# A look at crystals that contain nitrogen through their volume per atom, Poisson's ratio and Debye temperature

None of the numbers in this table were measured. They are the volume per atom, Poisson's ratio and Debye temperature of 9 crystals that contain nitrogen, computed with SevenNet-l3i5 in SevenNet.

| crystal | structure | volume per atom (Å³) | Poisson's ratio | elastic Debye temperature (K) |
|---|---|---|---|---|
| B2SbN3 | Cmc2_1 | 9.901 | 0.2967 | 390.67 |
| ZrHf2TiN4 | I-4m2 | 11.416 | 0.2929 | 521.82 |
| La4B2NO4 | Cm | 14.555 | 0.3224 | 355.54 |
| Y2Sc3AlN6 | P3m1 | 12.101 | 0.2571 | 670.15 |
| HfTi3N4 | Pm-3m | 10.219 | 0.2874 | 643.09 |
| Sc3GaN4 | P-43m | 13.959 | 0.3536 | 490.40 |
| ZnSnN2 | P2_1/c | 14.608 | 0.3243 | 386.89 |
| Ga2InN3 | P6_3mc | 13.154 | 0.2939 | 477.66 |
| Zr3Si3N8 | R3 | 11.913 | 0.2984 | 569.88 |

On the whole, the Poisson's ratio and the Debye temperature move in opposite directions: where the Poisson's ratio is higher, the Debye temperature is usually lower. Compare Sc3GaN4 and B2SbN3: the Poisson's ratio is higher for Sc3GaN4 (0.3536, against 0.2967), while the Debye temperature is higher (490.40 K, against 390.67 K). A further exception appears with Zr3Si3N8 and Ga2InN3. The Poisson's ratio of Zr3Si3N8 is higher, at 0.2984 compared with 0.2939 for Ga2InN3, but its Debye temperature, 569.88 K, is higher than that of Ga2InN3, which is 477.66 K. The highest Poisson's ratio belongs to Sc3GaN4 (0.3536), while Y2Sc3AlN6 has the lowest (0.2571). It is worth keeping in mind that such calculations cannot tell whether every one of these crystals can be produced. Some of them are known only from theory.